## The maximum gap near the Fermi level and defect formation energy of point defects in crystals that contain boron

The maximum gap near the Fermi level and defect formation energy of 11 point defects in crystals that contain boron were computed with PBE. GPAW was used for all runs, and the table shows the results.

\begin{tabular}{lrrrr}
\hline
crystal & crystal structure & defect & max. gap near the Fermi level (eV) & defect formation energy (eV) \\
\hline
B2PN & R3m & B vacancy (next to 3 N and 1 P), cell of 27 atoms & 0.3 & 0.61 \\
AlBSbAs & R3m & B-on-Al antisite, cell of 28 atoms & 0.9 & 1.33 \\
B5AsP2N2 & Cm & P-on-B antisite (site 3 of 5), cell of 40 atoms & 0.4 & 1.92 \\
Na3BN2 & P2\_1/c & B interstitial, cell of 25 atoms & 1.2 & 2.59 \\
BP & wurtzite & P-on-B antisite, cell of 36 atoms & 0.8 & 2.98 \\
AlB4P5 & Cm & B vacancy (site 3 of 4), cell of 29 atoms & 0.6 & 3.12 \\
AlB2N3 & Cm & N vacancy (next to 1 B), cell of 29 atoms & 0.7 & 4.15 \\
AlBN2 & Cm & Al vacancy (5-fold site), −0.5\% biaxial strain in the (001) plane, cell of 31 atoms & 2.3 & 5.28 \\
BN & I-4m2 & B vacancy, −2\% biaxial strain in the (001) plane, cell of 31 atoms & 3.3 & 5.52 \\
BPO4 & I-4 & P vacancy, cell of 29 atoms & 4.6 & 11.69 \\
NbBO4 & I4\_1/amd & Nb vacancy, cell of 35 atoms & 1.7 & 16.78 \\
\hline
\end{tabular}

The Nb vacancy in NbBO4 has the highest defect formation energy in the table, 16.78 eV. The B vacancy in B2PN has the lowest, 0.61 eV. The defect formation energy and the maximum gap near the Fermi level tend to rise together. A higher defect formation energy usually comes with a larger maximum gap near the Fermi level. The B vacancy in AlB4P5 and the B-on-Al antisite in AlBSbAs go against this. The B vacancy in AlB4P5 has a higher defect formation energy (3.12 eV against 1.33 eV), yet its maximum gap near the Fermi level is smaller (0.6 eV against 0.9 eV). The N vacancy in AlB2N3 and the B interstitial in Na3BN2 also break the trend. The N vacancy in AlB2N3 has the higher defect formation energy (4.15 eV against 2.59 eV), but its maximum gap near the Fermi level is smaller (0.7 eV against 1.2 eV). All defects here are neutral. The energies refer to exchange of atoms with the pure elements.